The table lists 7 point defects in crystals that contain aluminium with their change in volume per atom and distance to the site's neighbours, calculated with PBEsol in GPAW.

```
crystal	crystal structure	defect	change in volume (%)	mean distance to neighbours (Å)
LiAlH4	P-43m	Ge-doped, cell of 48 atoms	0.8	1.5590
NaAlGe	P4/nmm	12.5% Hf	-0.6	3.2440
AlGa	R-3m	Ge-doped, cell of 32 atoms	0.3	2.8924
AlInAs2	R3m	12.5% Sn	2.7	2.6655
BaAl9Fe2	P6/mmm	25% Cu	0.7	2.5208
Ti4AlSi3	I4/mmm	8.33% As	0.7	2.7710
AlCu	P-1	20% Ag	5.3	2.6599
```

The largest change in volume per atom belongs to AlCu with 20% Ag, at 5.3 %. The smallest belongs to NaAlGe with 12.5% Hf, at -0.6 %. The change in volume per atom and the distance to the site's neighbours tend to move in opposite directions: a larger change in volume per atom usually means a smaller distance to the site's neighbours. AlInAs2 with 12.5% Sn and BaAl9Fe2 with 25% Cu go against this tendency: AlInAs2 with 12.5% Sn has the larger change in volume per atom (2.7 % against 0.7 %), yet its distance to the site's neighbours, 2.6655 Å, is larger than that of BaAl9Fe2 with 25% Cu, 2.5208 Å.